Notes on films that contain nitrogen: electron affinity, ionisation energy, mean nearest-neighbour distance and minimum direct gap

Below are 15 films that contain nitrogen. For each, the electron affinity, ionisation energy, mean nearest-neighbour distance and minimum direct gap were calculated with PBE, using CP2K 2026.2.

| crystal | crystal structure | film | electron affinity (eV) | ionisation energy (eV) | mean nearest-neighbour distance (Å) | minimum direct gap (eV) |
|---|---|---|---|---|---|---|
| In2PN(11-20) | P3m1 | 3.9 Å | 3.88 | 5.38 | 2.19 | 1.64 |
| Sc2GaN3(010) | Immm | 4.5 Å | 2.68 | 4.04 | 2.14 | 1.48 |
| Al2GaP2N(100) | I-4m2 | 5.5 Å | 4.66 | 4.87 | 2.12 | 0.53 |
| ScAlGaN3(010) | Imm2 | 6.6 Å | 2.68 | 4.57 | 2.09 | 1.89 |
| AlGa2SbPN(010) | – | 7 Å, Sb at the surface | 3.59 | 5.09 | 2.08 | 1.51 |
| Ga2AsN(11-20) | R3m | 5.4 Å | 4.62 | 4.93 | 2.07 | 0.67 |
| GaInN2(010) | Pmc2_1 | 11.8 Å | 4.59 | 5.07 | 2.01 | 0.48 |
| Ga5In3Sb2N10(11-20) | – | 8 Å, Sb at the surface | 3.64 | 4.99 | 1.98 | 1.36 |
| NbNO(100) | I4_1md | 5.9 Å | 5.08 | 6.30 | 1.94 | 1.22 |
| TaNO(001) | P2_1/c | 7.6 Å | 4.95 | 6.98 | 1.94 | 2.08 |
| Si2Ge2SbN3O2(100) | – | 10 Å, Sb at the surface | 3.25 | 4.28 | 1.82 | 1.03 |
| Si2Ge2PN3O2(100) | – | 10 Å, P at the surface | 3.75 | 5.65 | 1.74 | 1.93 |
| Si2GeN4(010) | P2_1/m | 5.9 Å | 4.77 | 6.24 | 1.70 | 1.47 |
| AlBN2(11-20) | P3m1 | 4.3 Å | 3.09 | 5.00 | 1.58 | 2.01 |
| BN(110) | zinc blende | 5.1 Å | 3.97 | 6.57 | 1.49 | 3.35 |

On the whole, the electron affinity is larger where the ionisation energy is higher. This is a tendency, not a law. Not every pair follows this. AlGa2SbPN(010) has an ionisation energy of 5.09 eV, and Al2GaP2N(100) one of 4.87 eV. The electron affinity of AlGa2SbPN(010) is smaller, however, at 3.59 eV compared with 4.66 eV. Another exception appears when Si2Ge2PN3O2(100) is compared with Ga2AsN(11-20). Si2Ge2PN3O2(100) has a higher ionisation energy (5.65 eV against 4.93 eV). Its electron affinity is still smaller (3.75 eV against 4.62 eV). Of all entries, TaNO(001) has the highest ionisation energy (6.98 eV). At the other end stands Sc2GaN3(010), with 4.04 eV.